## Computed substitution energy, change in volume per atom and distance to the site's neighbours across point defects in crystals that contain tin

Below are 14 point defects in crystals that contain tin with their substitution energy, change in volume per atom and distance to the site's neighbours, as calculated using VASP with PBE+D3(BJ).

```
crystal	crystal structure	defect	substitution energy (eV)	change in volume (%)	mean distance to neighbours (Å)
CuSnO2	P4mm	Al-doped, cell of 32 atoms	-4.4	3.47	1.837
ZrSnSe4	P2/m	Sb-doped, cell of 24 atoms	1.2	0.82	3.002
Sn3Se4S2	P3m1	Bi-doped, cell of 36 atoms	1.0	0.84	2.786
TiSn3Se8	P-3m1	In-doped, cell of 36 atoms	0.4	-1.18	2.738
Ti2Sn2SeS7	P3m1	Ta-doped, cell of 36 atoms	-1.4	-0.39	2.455
HfSnTe2S2	P3m1	Bi-doped, −0.5% biaxial strain in the (0001) plane, cell of 24 atoms	0.4	0.65	2.897
ReSnS4	P-6m2	I-doped, cell of 24 atoms	1.2	3.14	2.786
Sn2Te2SeS	P3m1	Sb-doped, cell of 24 atoms	0.3	0.96	2.693
TiSnTe2S2	P3m1	As-doped, cell of 24 atoms	0.9	1.34	2.644
TiSn2S6	C2/m	Al-doped, cell of 27 atoms	-0.9	-3.79	2.437
HfSnS4	P2/m	Sc-doped, +1.5% biaxial strain in the (100) plane, cell of 24 atoms	0.5	-2.20	2.590
Sn2SeS3	P3m1	Sb-doped, cell of 36 atoms	0.9	-0.01	2.644
PtSnSe2S2	P3m1	V-doped, cell of 24 atoms	-0.6	-2.72	2.465
Sn5Se9S	P3m1	Sb-doped, cell of 45 atoms	1.5	-0.56	2.953
```

The highest substitution energy in the table belongs to Sb-doped Sn5Se9S (1.5 eV), the lowest to Al-doped CuSnO2 (-4.4 eV). Where distance to the site's neighbours is larger, substitution energy is usually higher too. One exception: Bi-doped HfSnTe2S2 has the larger distance to the site's neighbours (2.897 Å against 2.644 Å for As-doped TiSnTe2S2), yet its substitution energy (0.4 eV) is lower than that of As-doped TiSnTe2S2 (0.9 eV). All defects are taken as neutral. Their energies refer to atoms exchanged with the pure elements.